# Sheets that contain oxygen: calculated layer spacing and effective hole mass

Using VASP, I obtained the layer spacing and effective hole mass of 11 sheets that contain oxygen at the r2SCAN+rVV10 level. These calculated values are listed in the table.

```
crystal	form	layer spacing (Å)	hole mass (mₑ)
CrClO	2 layers	7.718	0.854
WMoO6	2 layers	6.977	1.152
MoO3	2 layers	6.944	1.151
HfSnO3	2 layers	6.830	0.745
NbSn2BiO6	2 layers	6.673	0.665
PbO	4 layers	6.118	2.614
Hg2MoO4	2 layers	5.874	0.810
NiH2O2	3 layers	4.465	1.108
ZnPbO2	3 layers	4.390	0.547
GeO	3 layers	4.334	1.625
B2O3	3 layers	2.965	1.230
```

I see no systematic connection between the effective hole mass and the layer spacing in these data. In this set, the effective hole mass is largest for PbO and smallest for ZnPbO2, at 2.614 mₑ and 0.547 mₑ respectively.